# Effective electron mass, formation energy, band gap and volume per atom of crystals that contain aluminium

For 12 crystals that contain aluminium, the effective electron mass, formation energy, band gap and volume per atom were calculated with LDA in SIESTA. The results are listed in the table below.

```
crystal      structure  electron mass (mₑ)  formation energy (eV/atom)  band gap (eV)  volume per atom (Å³)
Al3AgAs2Se2      P-4m2               0.129                     -0.5120           1.14                23.268
RbHf2AlSO5        Pmmm               0.452                     -2.8981           1.77                15.635
LiAlS2           I-42d               0.407                     -1.4362           3.20                19.074
Al2PbO4           Ama2               1.035                     -2.7588           3.71                13.637
ScAl2GaO6           R3               0.490                     -3.4026           4.61                 9.324
AlInCdO4          Imma               0.225                     -2.3755           1.55                11.865
Al2Ga2SbP3          Pm               0.151                     -0.3623           0.56                21.952
ScAl2Ag3O6        C2/m               0.525                     -2.4628           1.73                11.426
ZnAl3GaCdO8        R3m               0.310                     -2.7314           3.04                10.001
MgZnAl4S8        F-43m               0.393                     -1.3152           2.34                18.084
LiAlSe2         Pna2_1               0.240                     -1.1303           3.25                22.327
Al5GaN6           P3m1               0.351                     -1.7575           3.85                10.384
```

The effective electron mass is largest for Al2PbO4 (1.035 mₑ) and smallest for Al3AgAs2Se2 (0.129 mₑ). Crystals with a higher formation energy tend to have a smaller effective electron mass. Compare LiAlS2 (formation energy -1.4362 eV/atom, effective electron mass 0.407 mₑ) with ZnAl3GaCdO8 (formation energy -2.7314 eV/atom, effective electron mass 0.310 mₑ). The formation energy is higher for LiAlS2, but the effective electron mass is larger, contrary to the tendency. Although the formation energy of Al2PbO4 (-2.7588 eV/atom) is close to that of ZnAl3GaCdO8 (-2.7314 eV/atom), the effective electron mass of Al2PbO4 is 1.035 mₑ, clearly different from the 0.310 mₑ of ZnAl3GaCdO8. The mean effective electron mass is 0.506 mₑ for the 6 crystals that contain oxygen and 0.278 mₑ for all others.

Volumes calculated with LDA are usually slightly smaller than measured ones. The densities are correspondingly slightly too high. A calculated result does not establish that a crystal can be made, and some of the crystals considered here exist only on paper.